## Computed maximum atomic spin moment and maximum gap near the Fermi level across point defects in crystals that contain oxygen

For 19 point defects in crystals that contain oxygen, the maximum atomic spin moment and maximum gap near the Fermi level were calculated with LDA+U using SIESTA 5.4.2, and the results are collected in the following table. Before these calculations, all structures were relaxed with r2SCAN.

```
crystal    crystal structure                                      defect  max. spin moment of an atom (μB)  max. gap near the Fermi level (eV)
MnRh2O4               spinel         Rh-on-Mn antisite, cell of 28 atoms                               4.5                                0.21
ScInCu2O4              P-3m1                   N-doped, cell of 32 atoms                               0.3                                0.65
Ba2CoO4                 Pnma            O interstitial, cell of 29 atoms                               3.1                                0.86
LiCoO2                  R-3m                Co vacancy, cell of 27 atoms                               0.3                                0.92
PbTiO3                  P4mm                                      25% Ga                               0.5                                1.14
SrCu2O2             I4_1/amd                                       25% N                               0.4                                1.41
LiTaO3                   R3c                  Ni-doped, cell of 40 atoms                               0.3                                1.53
CoCO3                   R-3c                  Cd-doped, cell of 40 atoms                               2.7                                1.67
BaCu2O2             I4_1/amd                  Cs-doped, cell of 30 atoms                               0.1                                1.75
MgMnO2                  C2/m                  Fe-doped, cell of 32 atoms                               4.6                                1.93
AgReO4                I4_1/a                Ag vacancy, cell of 23 atoms                               0.2                                2.29
BiVO4               I4_1/amd                                       25% W                               0.4                                2.40
NiP2O6                  C2/c  Ni vacancy (site 2 of 2), cell of 35 atoms                               1.9                                2.46
HfTiO4                Pmc2_1           Hf interstitial, cell of 25 atoms                               0.7                                2.62
LiNbO3                   R-3                  Hg-doped, cell of 40 atoms                               0.3                                2.94
MnAl2O4               spinel                  Cu-doped, cell of 28 atoms                               4.5                                3.00
YVO4                I4_1/amd                  Sn-doped, cell of 36 atoms                               0.1                                3.06
TiZnO3                   R3c                  In-doped, cell of 40 atoms                               0.2                                3.06
ZrHf3O8                I-42m                  Cu-doped, cell of 24 atoms                               0.4                                3.48
```

- Within this set, the maximum atomic spin moment and the maximum gap near the Fermi level do not follow each other in any clear way.
- The maximum gap near the Fermi level spans from 0.21 eV for the Rh-on-Mn antisite in MnRh2O4 up to 3.48 eV for Cu-doped ZrHf3O8.
- A mean maximum gap near the Fermi level of 1.15 eV is found for the 3 crystals that contain cobalt, compared with 2.12 eV for the others.